Table of computed density, formation energy and volume per atom for crystals of space group P4/mmm

This table gives calculated values of the density, formation energy and volume per atom for 14 crystals of space group P4/mmm. The calculations used rSCAN and were carried out in VASP 6.6.1.

<table>
<tr><th>crystal</th><th>density (g/cm³)</th><th>formation energy (eV/atom)</th><th>volume per atom (Å³)</th></tr>
<tr><td>Sn2SeS</td><td>5.602</td><td>-0.40</td><td>25.8</td></tr>
<tr><td>Sr2NbPbO6</td><td>6.357</td><td>-2.49</td><td>14.9</td></tr>
<tr><td>NbRhIr2</td><td>16.351</td><td>-0.66</td><td>14.7</td></tr>
<tr><td>Ba2ScNbO6</td><td>5.967</td><td>-3.35</td><td>14.2</td></tr>
<tr><td>TaNbNi2</td><td>11.594</td><td>-0.13</td><td>14.0</td></tr>
<tr><td>YInN2</td><td>7.009</td><td>-0.95</td><td>13.7</td></tr>
<tr><td>V3Re</td><td>10.459</td><td>-0.30</td><td>13.5</td></tr>
<tr><td>ZrTiPb2O6</td><td>8.156</td><td>-2.64</td><td>13.2</td></tr>
<tr><td>Ca2ScNbO6</td><td>4.002</td><td>-3.23</td><td>13.0</td></tr>
<tr><td>ZrTaC2</td><td>10.296</td><td>-0.91</td><td>11.9</td></tr>
<tr><td>CaTi2PbO6</td><td>6.198</td><td>-3.00</td><td>11.8</td></tr>
<tr><td>VPbNO2</td><td>8.757</td><td>-1.36</td><td>11.5</td></tr>
<tr><td>BaZrAl2O6</td><td>6.032</td><td>-3.24</td><td>10.4</td></tr>
<tr><td>LaYAl2O6</td><td>6.059</td><td>-3.65</td><td>10.4</td></tr>
</table>

Among the crystals in the table, TaNbNi2 has the highest formation energy, at -0.13 eV/atom, and LaYAl2O6 has the lowest formation energy, at -3.65 eV/atom. A higher formation energy is, for the most part, accompanied by a higher density. One deviation concerns Sn2SeS and ZrTiPb2O6. The formation energy is higher for Sn2SeS, at -0.40 eV/atom against -2.64 eV/atom, but the density of Sn2SeS, 5.602 g/cm³, is lower than that of ZrTiPb2O6, 8.156 g/cm³.